**Computed formation energy, density and mean nearest-neighbour distance for crystals of space group R32 that contain tungsten**

This table lists the formation energy, density and mean nearest-neighbour distance of 14 crystals of space group R32 that contain tungsten, calculated with PBEsol in VASP. No calculation is needed for the mean atomic mass, since the formula fixes it.

| crystal | formation energy (eV/atom) | mean atomic mass (u) | density (g/cm³) | mean nearest-neighbour distance (Å) |
|---|---|---|---|---|
| W5Mo3 | 0.09 | 151 | 15.815 | 2.59 |
| Ta2WN3 | -1.02 | 98 | 15.563 | 2.20 |
| W3PN2 | -0.10 | 102 | 14.382 | 2.18 |
| W2MoN3 | -0.39 | 84 | 13.941 | 2.17 |
| Ti3W5 | 0.05 | 133 | 13.905 | 2.58 |
| W3P2N | -0.19 | 105 | 13.403 | 2.33 |
| W3P2C | -0.21 | 104 | 13.324 | 2.34 |
| Nb3Ga2W3 | -0.09 | 121 | 12.652 | 2.59 |
| Zr3W3Sb2 | -0.06 | 134 | 11.975 | 2.72 |
| Ti3W3Sb2 | -0.18 | 117 | 11.871 | 2.61 |
| CrWMoN3 | -0.55 | 62 | 10.994 | 2.11 |
| Ti3Al2W3 | -0.16 | 94 | 10.051 | 2.55 |
| CrAlWN3 | -0.70 | 51 | 9.455 | 2.05 |
| Al5W | -0.15 | 53 | 5.815 | 2.71 |

On the whole, a larger mean nearest-neighbour distance goes along with a higher formation energy in this table. Al5W doesn't follow this tendency: its mean nearest-neighbour distance is larger than that of Ti3W5 (2.71 Å against 2.58 Å), yet its formation energy is lower (-0.15 eV/atom against 0.05 eV/atom). Although the mean nearest-neighbour distance of Ta2WN3 (2.20 Å) is close to that of W3PN2 (2.18 Å), the formation energy is quite different: -1.02 eV/atom for Ta2WN3 and -0.10 eV/atom for W3PN2. Zr3W3Sb2 comes out on top for mean nearest-neighbour distance with 2.72 Å, while CrAlWN3 sits at the bottom with 2.05 Å.